We calculated the lattice parameter c, volume per atom and density of 8 crystals of space group R-3m that contain tin with r2SCAN+SOC. The runs were done in the unnamed code. The table shows the results. Note on the mean atomic mass: it is taken from the formula. It was not calculated.

| crystal | c (Å) | volume per atom (Å³) | density (g/cm³) | mean atomic mass (u) |
|---|---|---|---|---|
| Sn2TeS3 | 17.99 | 26.35 | 4.844 | 76.9 |
| Sn2SeS3 | 18.03 | 24.55 | 4.650 | 68.8 |
| CuAuSn | 20.33 | 19.00 | 11.047 | 126.4 |
| CuAgSn | 20.39 | 19.26 | 8.339 | 96.7 |
| PbSnS2 | 20.40 | 25.43 | 6.368 | 97.5 |
| SnPbSe2 | 21.13 | 28.21 | 7.122 | 121.0 |
| InCuSn | 22.00 | 21.34 | 7.705 | 99.0 |
| SnPbTe2 | 22.38 | 33.48 | 7.206 | 145.3 |

The largest value of the lattice parameter c is 22.38 Å, for SnPbTe2. The smallest is 17.99 Å, for Sn2TeS3. Crystals with a larger lattice parameter c mostly have a higher mean atomic mass.

One exception is PbSnS2. It has a larger lattice parameter c than CuAuSn (20.40 Å against 20.33 Å), but a lower mean atomic mass (97.5 u against 126.4 u). Mean lattice parameter c of the 3 crystals that contain sulfur: 18.81 Å. Mean lattice parameter c of the others: 21.25 Å.